For each of 10 point defects in crystals that contain oxygen, the table gives maximum atomic spin moment and maximum gap near the Fermi level. The values come from calculations with rev-vdW-DF2, carried out in VASP 6.6.1. The crystal structures were relaxed beforehand with r2SCAN.

```json
[
  {"crystal": "ThSiO4", "crystal structure": "I4_1/amd", "defect": "Th vacancy, cell of 35 atoms", "max. spin moment of an atom (μB)": 0.3, "max. gap near the Fermi level (eV)": 4.788},
  {"crystal": "MgO2", "crystal structure": "Pa-3", "defect": "Li-doped, cell of 48 atoms", "max. spin moment of an atom (μB)": 0.1, "max. gap near the Fermi level (eV)": 3.825},
  {"crystal": "CaSeO4", "crystal structure": "I4_1/a", "defect": "Ca vacancy, cell of 23 atoms", "max. spin moment of an atom (μB)": 0.3, "max. gap near the Fermi level (eV)": 3.399},
  {"crystal": "CaSnO3", "crystal structure": "R-3", "defect": "12.5% Ga", "max. spin moment of an atom (μB)": 0.1, "max. gap near the Fermi level (eV)": 3.141},
  {"crystal": "CaGe2O5", "crystal structure": "Pbam", "defect": "Ga-doped, cell of 32 atoms", "max. spin moment of an atom (μB)": 0.2, "max. gap near the Fermi level (eV)": 2.995},
  {"crystal": "TiZnO3", "crystal structure": "R-3", "defect": "Ga-doped, cell of 40 atoms", "max. spin moment of an atom (μB)": 0.1, "max. gap near the Fermi level (eV)": 2.950},
  {"crystal": "HfTiO4", "crystal structure": "P2_1/m", "defect": "N-doped, cell of 24 atoms", "max. spin moment of an atom (μB)": 0.5, "max. gap near the Fermi level (eV)": 2.437},
  {"crystal": "Y2Zr2O7", "crystal structure": "Fd-3m", "defect": "Zr vacancy, cell of 43 atoms", "max. spin moment of an atom (μB)": 0.5, "max. gap near the Fermi level (eV)": 2.215},
  {"crystal": "MgZn2O3", "crystal structure": "P3m1", "defect": "Ag-doped, cell of 48 atoms", "max. spin moment of an atom (μB)": 0.3, "max. gap near the Fermi level (eV)": 0.925},
  {"crystal": "La3SO3", "crystal structure": "R-3", "defect": "Sb-doped, cell of 28 atoms", "max. spin moment of an atom (μB)": 0.0, "max. gap near the Fermi level (eV)": 0.450}
]
```

Across the table, the maximum gap near the Fermi level ranges from 0.450 eV for Sb-doped La3SO3 to 4.788 eV for the Th vacancy in ThSiO4. Sorting the entries by maximum gap near the Fermi level does not bring the maximum atomic spin moment into any clear order.